The band gaps of crystals that contain magnesium

For 9 crystals that contain magnesium, the band gaps were calculated with HSE06@PBE, using GPAW. The table collects the results. The geometries are those obtained by relaxing each crystal with r2SCAN. Unlike the other columns, the mean atomic mass comes from the chemical formula, not from the calculations.

| crystal | band gap (eV) | mean atomic mass (u) |
|---|---|---|
| MgS (zinc blende) | 4.5 | 28 |
| MgZn3F8 (Immm) | 6.6 | 31 |
| Mg2SiSnN4 (P2_1) | 3.6 | 31 |
| MgCdO2 (R-3m) | 2.8 | 42 |
| BaMgSn2O6 (P4/mmm) | 3.0 | 50 |
| MgCdSi2As2P2 (P-4) | 2.0 | 51 |
| La2MgO4 (I4/mmm) | 4.2 | 52 |
| MgCdPb2O4 (Pm) | 2.9 | 77 |
| Mg2Cd2HgTeSe4 (C2) | 1.7 | 92 |

In general, the mean atomic mass is lower where the band gap is larger, though not in every case. Compare La2MgO4 with MgCdO2: a larger band gap for La2MgO4 (4.2 eV against 2.8 eV) comes with a higher mean atomic mass (52 u against 42 u). For the band gap, the mean is 2.4 eV over the 4 crystals that contain cadmium and 4.4 eV over all others. The band gap ranges from 1.7 eV for Mg2Cd2HgTeSe4 to 6.6 eV for MgZn3F8.